**Mean nearest-neighbour distance, density and density of states near the Fermi level of crystals that contain silicon from calculation**

The following table gives mean nearest-neighbour distance, density and density of states near the Fermi level for 10 crystals that contain silicon. The values were obtained with PBEsol, as implemented in VASP. Unlike the other columns, the mean atomic mass requires no calculation beyond the formula.

<table>
<tr><th>crystal</th><th>structure</th><th>mean atomic mass (u)</th><th>mean nearest-neighbour distance (Å)</th><th>density (g/cm³)</th><th>DOS within 0.2 eV of the Fermi level (states/eV per atom)</th></tr>
<tr><td>NbSiC2</td><td>P-3m1</td><td>36.3</td><td>2.011</td><td>5.2</td><td>0.20</td></tr>
<tr><td>Ti2Si</td><td>P-62m</td><td>41.3</td><td>2.561</td><td>4.5</td><td>0.57</td></tr>
<tr><td>Ni4Si3Ge</td><td>Amm2</td><td>49.0</td><td>2.334</td><td>6.9</td><td>0.29</td></tr>
<tr><td>Ni4PtSi5</td><td>P4/mmm</td><td>57.0</td><td>2.453</td><td>8.1</td><td>0.32</td></tr>
<tr><td>Ti2WMoSi4</td><td>Pmm2</td><td>61.0</td><td>2.599</td><td>7.1</td><td>0.43</td></tr>
<tr><td>BaSi2</td><td>R-3m</td><td>64.5</td><td>2.701</td><td>4.2</td><td>0.38</td></tr>
<tr><td>TiTaSi2Ge2</td><td>C2</td><td>71.7</td><td>2.574</td><td>8.0</td><td>0.28</td></tr>
<tr><td>HfTiTa2Si4</td><td>Pmmm</td><td>87.6</td><td>2.590</td><td>9.4</td><td>0.48</td></tr>
<tr><td>Ni4Hg3Si3</td><td>Pm</td><td>92.1</td><td>2.403</td><td>10.3</td><td>0.29</td></tr>
<tr><td>YAu2Si2</td><td>I4/mmm</td><td>107.8</td><td>2.563</td><td>9.9</td><td>0.24</td></tr>
</table>

The mean atomic mass and the density tend to rise together: a higher mean atomic mass usually comes with a higher density. BaSi2 and Ni4Si3Ge run against this tendency. The mean atomic mass is 64.5 u for BaSi2 and 49.0 u for Ni4Si3Ge, but the density of BaSi2, 4.2 g/cm³, is lower than that of Ni4Si3Ge, 6.9 g/cm³. The volume per atom is 25.524 Å³ for BaSi2 and 11.712 Å³ for Ni4Si3Ge. This difference explains why BaSi2 is the less dense crystal despite its heavier atoms. Of the crystals listed, Ni4Hg3Si3 has the highest density (10.3 g/cm³) and BaSi2 the lowest (4.2 g/cm³). Some of these crystals exist only on paper, and calculations of this kind do not show which of them can be made.